Crystals of space group Pmmn that contain germanium, calculated formation energy and band gap

The table below lists the formation energy and band gap of 9 crystals of space group Pmmn that contain germanium, as calculated with r2SCAN in VASP 6.6.1. The mean atomic mass is determined by the formula alone and does not come from the calculations.

| crystal | mean atomic mass (u) | formation energy (eV/atom) | band gap (eV) |
|---|---|---|---|
| SiGeSn2O8 | 38.84 | −2.051 | 2.467 |
| Cu3Ge | 65.82 | 0.008 | 0.000 |
| ZrGeO4 | 37.98 | −2.546 | 1.708 |
| K3AuGe4 | 75.60 | −0.316 | 0.970 |
| Cs3CuGe4 | 94.10 | −0.263 | 1.141 |
| SiGe2SnO8 | 35.00 | −2.061 | 2.570 |
| TiSiGe2O8 | 29.10 | −2.453 | 2.179 |
| SrLaPd4Ge4 | 94.27 | −0.811 | 0.000 |
| TiVSiGe | 49.88 | −0.355 | 0.000 |

Crystals with a higher mean atomic mass mostly have a smaller band gap. This does not hold for Cs3CuGe4 and TiVSiGe. The mean atomic mass of Cs3CuGe4 is higher (94.10 u against 49.88 u), but its band gap is larger (1.141 eV against 0.000 eV).